The table holds 9 crystals of space group Cm with their bulk modulus, Young's modulus and band gap, all calculated with PBE+D3(BJ) using VASP.

| crystal | bulk modulus (GPa) | Young's modulus (GPa) | band gap (eV) |
|---|---|---|---|
| B2PN | 193.0 | 279.7 | 0.0 |
| Zr2HfSe5S | 36.7 | 64.6 | 0.2 |
| ZrHf2Se5S | 36.5 | 64.8 | 0.3 |
| WMoTe2S2 | 61.5 | 103.1 | 0.4 |
| WMoTe4 | 48.2 | 87.2 | 0.7 |
| WMo3S8 | 62.5 | 111.3 | 0.8 |
| NbSeSBr2 | 25.9 | 38.7 | 1.0 |
| CdH2O2 | 64.0 | 55.5 | 1.7 |
| Mg4I3Br5 | 18.4 | 25.8 | 3.7 |

As a rough rule, a higher bulk modulus comes with a higher Young's modulus in these crystals. Compare CdH2O2 and WMoTe4. The bulk modulus of CdH2O2 is higher (64.0 GPa against 48.2 GPa), and still its Young's modulus is lower (55.5 GPa against 87.2 GPa).